The table lists the densities of states near the Fermi level of 7 crystals of space group Pmm2, calculated with PBEsol in GPAW. Before these calculations, we relax all crystal structures with PBE. The formula alone fixes the mean atomic mass, so this column is not a calculated result.

| crystal | mean atomic mass (u) | DOS within 0.2 eV of the Fermi level (states/eV per atom) |
|---|---|---|
| InAuPdPt | 153 | 0.29 |
| FeCo3 | 58 | 1.13 |
| Cu3Ag3Sn2 | 94 | 0.29 |
| V3Cr3Ga2 | 56 | 1.04 |
| TaSi3SnC3 | 52 | 0.35 |
| CdPbSeS | 108 | 0.05 |
| HfTaNb2Si4 | 82 | 0.46 |

In general, the density of states near the Fermi level falls as the mean atomic mass rises, although not in every case. FeCo3 departs from this tendency: its mean atomic mass is higher than that of TaSi3SnC3 (58 u against 52 u), yet its density of states near the Fermi level is higher (1.13 states/eV per atom against 0.35 states/eV per atom). The highest density of states near the Fermi level belongs to FeCo3 (1.13 states/eV per atom), the lowest to CdPbSeS (0.05 states/eV per atom).